### Crystals of space group Pm-3m that contain chlorine: calculated lattice parameter a and Debye temperature

This table gathers calculated values of the lattice parameter a and Debye temperature for 7 crystals of space group Pm-3m that contain chlorine. All of them come from PBEsol calculations run in GPAW.

| crystal | a (Å) | elastic Debye temperature (K) |
|---|---|---|
| Cs3AgCl4 | 6.619 | 140.98 |
| CsAg3Cl4 | 5.900 | 156.75 |
| Na4Br3Cl | 5.851 | 232.41 |
| Na4BrCl3 | 5.683 | 279.85 |
| Ca3SbCl3 | 5.885 | 302.82 |
| Ca3AsCl3 | 5.689 | 350.53 |
| Ca3PCl3 | 5.624 | 388.87 |

Across the table, crystals with a higher Debye temperature mostly have a smaller lattice parameter a, although the link is not strict. A counterexample appears with Ca3SbCl3 and Na4Br3Cl: with 302.82 K against 232.41 K, Ca3SbCl3 has the higher Debye temperature, and still its lattice parameter a is larger, at 5.885 Å compared with 5.851 Å.